## Calculated lattice parameter a, formation energy and density of crystals of the Cu3Au type that contain indium

Calculated values of lattice parameter a, formation energy and density follow for 6 crystals of the Cu3Au type that contain indium. Method: SevenNet-0. Program: SevenNet.

| crystal | a (Å) | formation energy (eV/atom) | density (g/cm³) |
|---|---|---|---|
| LaIn3 | 4.80 | -0.50 | 7.3 |
| LuIn3 | 4.62 | -0.34 | 8.8 |
| La3In | 5.07 | -0.31 | 6.8 |
| Al3In | 4.27 | 0.16 | 4.2 |
| ScIn3 | 4.54 | -0.33 | 6.9 |
| AlIn3 | 4.65 | 0.12 | 6.1 |

The lowest density is that of Al3In, 4.2 g/cm³. The highest is that of LuIn3, 8.8 g/cm³. On the whole, the formation energy is lower where the density is higher. One exception: LuIn3 has a higher density than LaIn3, 8.8 g/cm³ against 7.3 g/cm³, but a higher formation energy, -0.34 eV/atom against -0.50 eV/atom.